We computed the band gap, electron affinity and ionisation energy of 10 films with (11-20) faces that contain selenium at the HSE06@PBE level in GPAW, and the table gathers the values. The geometries used throughout were relaxed beforehand with r2SCAN, a different method from the one used for the properties.

```
crystal            crystal structure    film  band gap (eV)  electron affinity (eV)  ionisation energy (eV)
Ca2TeSe(11-20)                   R3m   9.5 Å          3.204                    2.50                   5.705
ZnBeCdSe3(11-20)                P3m1   5.9 Å          2.907                    3.50                   6.405
Pb3Se2S(11-20)                 P-3m1   8.5 Å          1.748                    3.27                   5.021
Ge2SnTe2Se(11-20)               P3m1   8.4 Å          1.137                    3.92                   5.053
CdSe(11-20)                 wurtzite   8.6 Å          2.305                    4.09                   6.391
MgPbSe2(11-20)                  R-3m   6.1 Å          0.808                    3.95                   4.760
ZnCd2TeSe2(11-20)               P3m1   4.4 Å          2.784                    3.39                   6.174
MgCd2Te2Se(11-20)               P3m1   8.9 Å          2.433                    3.54                   5.974
Mg4Se3S(11-20)                 P-6m2  11.1 Å          3.093                    2.85                   5.938
ZnCdSe2(11-20)                  P3m1   8.3 Å          2.601                    3.84                   6.446
```

CdSe(11-20) has the largest electron affinity in the table, at 4.09 eV, and Ca2TeSe(11-20) has the smallest electron affinity, at 2.50 eV. As a rule, though not a strict one, the band gap decreases as the electron affinity increases.

Compare ZnCdSe2(11-20) and Pb3Se2S(11-20). ZnCdSe2(11-20) has the larger electron affinity, 3.84 eV against 3.27 eV, yet the band gap of ZnCdSe2(11-20), at 2.601 eV, is larger than the 1.748 eV of Pb3Se2S(11-20). CdSe(11-20) and Ge2SnTe2Se(11-20) form a further exception. At 4.09 eV, CdSe(11-20) has a larger electron affinity than Ge2SnTe2Se(11-20), which reaches 3.92 eV. Its band gap, however, is larger than that of Ge2SnTe2Se(11-20), with 2.305 eV against 1.137 eV.